The following table collects calculated distance to the site's neighbours and change in volume per atom for 8 selenium-doped crystals. We obtain them with PET-OMat-S in UPET 0.3.1.

| crystal | crystal structure | defect | mean distance to neighbours (Å) | change in volume (%) |
|---|---|---|---|---|
| Al5InSb6 | Pm | Se-doped, cell of 24 atoms | 2.685 | -1.15 |
| HfAg4S4 | I-42m | Se-doped, cell of 36 atoms | 2.667 | 0.82 |
| Al2GaSb2As | P3m1 | Se-doped, cell of 24 atoms | 2.634 | -0.99 |
| Ga3SbAs2 | P3m1 | Se-doped, cell of 36 atoms | 2.602 | -0.59 |
| NbAlO4 | C2/m | Se-doped, cell of 48 atoms | 2.306 | 3.12 |
| ZnO | wurtzite | Se-doped, cell of 36 atoms | 2.289 | 2.47 |
| ZnSiN2 | R3m | Se-doped, −1.2% biaxial strain in the (0001) plane, cell of 28 atoms | 2.198 | 3.12 |
| Y2C3N6 | C2/m | Se-doped, cell of 33 atoms | 1.733 | 4.95 |

The smallest distance to the site's neighbours belongs to Se-doped Y2C3N6 (1.733 Å), the largest distance to the site's neighbours to Se-doped Al5InSb6 (2.685 Å). Crystals with a larger distance to the site's neighbours mostly have a smaller change in volume per atom. Compare Se-doped HfAg4S4 with Se-doped Al2GaSb2As: the distance to the site's neighbours is 2.667 Å for Se-doped HfAg4S4 and 2.634 Å for Se-doped Al2GaSb2As, while the change in volume per atom is 0.82 % and -0.99 %. So the crystal with the larger distance to the site's neighbours here has the larger change in volume per atom. On average, the distance to the site's neighbours is 2.640 Å for the 3 crystals that contain antimony and 2.239 Å for the rest.